Each of the 14 point defects in crystals that contain sulfur below appears with its distance to the site's neighbours and change in volume per atom. The values come from calculations with PBE+D3(BJ) in VASP.

```
crystal,crystal structure,defect,mean distance to neighbours (Å),change in volume (%)
Al2SeS,P-6m2,"N-doped, cell of 32 atoms",1.88,-3.71
V2W2SeS7,Pm,14.3% Cl,2.41,0.16
WSeS,P3m1,"Mo-doped, cell of 36 atoms",2.42,-0.07
NbWSe2S2,Pm,12.5% As,2.56,-0.98
TiS3,P2_1/m,12.5% Sc,2.61,1.48
Pt3Se5S,P3m1,20% Cl,2.61,2.07
TaWSe2S2,P-6m2,"Sc-doped, cell of 24 atoms",2.61,1.49
Sb2AsS2,C2/m,"Ge-doped, cell of 30 atoms",2.63,-0.13
Sn3SeS5,Cm,6.67% As,2.70,-2.04
ZrTiSe2S2,P3m1,"25% As, −3% biaxial strain in the (0001) plane",2.78,-0.88
Ga3InS4,P3m1,"Sb-doped, cell of 32 atoms",2.83,2.69
Ta2CS2,R-3m,"I-doped, cell of 35 atoms",2.85,3.46
Sb2S3,R-3m,"As-doped, +1.5% biaxial strain in the (0001) plane, cell of 35 atoms",2.86,-0.51
Bi2Sb2Se3S3,R3m,"As-doped, cell of 30 atoms",2.94,-1.22
```

The change in volume per atom ranges from −3.71 % for N-doped Al2SeS to 3.46 % for I-doped Ta2CS2. The distance to the site's neighbours varies from crystal to crystal without any evident link to the change in volume per atom. Of the crystals in the table, 9 contain selenium. Their mean change in volume per atom is −0.58 %, against 1.40 % for the remainder.